# Debye temperature and Young's modulus of crystals that contain chlorine

For 8 crystals that contain chlorine I have computed the Debye temperature and Young's modulus with vdW-DF-cx, using SIESTA 5.4.2. The results are collected in the table below.

```json
[
  {"crystal": "LaYCl6 (P-6)", "elastic Debye temperature (K)": 271.08, "Young's modulus (GPa)": 54},
  {"crystal": "LiNbCl6 (R-3)", "elastic Debye temperature (K)": 261.97, "Young's modulus (GPa)": 35},
  {"crystal": "CsRb3Cl4 (Im-3m)", "elastic Debye temperature (K)": 210.71, "Young's modulus (GPa)": 36},
  {"crystal": "K5ICl4 (R-3m)", "elastic Debye temperature (K)": 203.26, "Young's modulus (GPa)": 23},
  {"crystal": "KHgCl3 (cubic perovskite)", "elastic Debye temperature (K)": 198.63, "Young's modulus (GPa)": 36},
  {"crystal": "Cs3RbCl4 (Im-3m)", "elastic Debye temperature (K)": 191.07, "Young's modulus (GPa)": 34},
  {"crystal": "CsSnCl3 (cubic perovskite)", "elastic Debye temperature (K)": 186.36, "Young's modulus (GPa)": 30},
  {"crystal": "Cs3BrCl2 (Immm)", "elastic Debye temperature (K)": 127.50, "Young's modulus (GPa)": 17}
]
```

By and large, Debye temperature and Young's modulus move in the same direction in this table. A counterexample: K5ICl4 (Debye temperature 203.26 K, Young's modulus 23 GPa) and Cs3RbCl4 (Debye temperature 191.07 K, Young's modulus 34 GPa). The Debye temperature of K5ICl4 is higher, yet its Young's modulus is lower. I have separated the 4 crystals that contain caesium from the rest. Their mean Debye temperature is 178.91 K, against 233.74 K for the others. The highest Debye temperature in the table belongs to LaYCl6 and the lowest to Cs3BrCl2.